Results for crystals of three elements: effective hole mass and minimum direct gap

Below are effective hole mass and minimum direct gap for 9 crystals of three elements. These are calculated values, obtained with vdW-DF in SIESTA 5.4.2. Structures were taken from an earlier relaxation with PBEsol. Unlike the other columns, the mean atomic mass follows directly from the formula.

| crystal | structure | hole mass (mₑ) | minimum direct gap (eV) | mean atomic mass (u) |
|---|---|---|---|---|
| MgSiO3 | C2/m | 2.8 | 5.09 | 20.1 |
| VAlO4 | I4_1/a | 1.6 | 2.03 | 23.7 |
| K4PdPt | R-3m | 1.5 | 1.01 | 76.3 |
| Si3SnO8 | P2/m | 1.4 | 3.01 | 27.6 |
| Mg4ZnO5 | R-3m | 1.2 | 3.80 | 24.3 |
| ScInN2 | P3m1 | 1.0 | 0.72 | 46.9 |
| Na3LiS4 | P-6m2 | 0.9 | 1.34 | 25.5 |
| Zn4CdO5 | Cm | 0.4 | 0.73 | 45.4 |
| HfSnS4 | Imma | 0.4 | 0.40 | 70.9 |

Where the minimum direct gap is larger, the effective hole mass is mostly larger too. Mg4ZnO5 and VAlO4 go against this tendency. Mg4ZnO5 has the larger minimum direct gap of the two (3.80 eV against 2.03 eV). Yet its effective hole mass is smaller: 1.2 mₑ against 1.6 mₑ.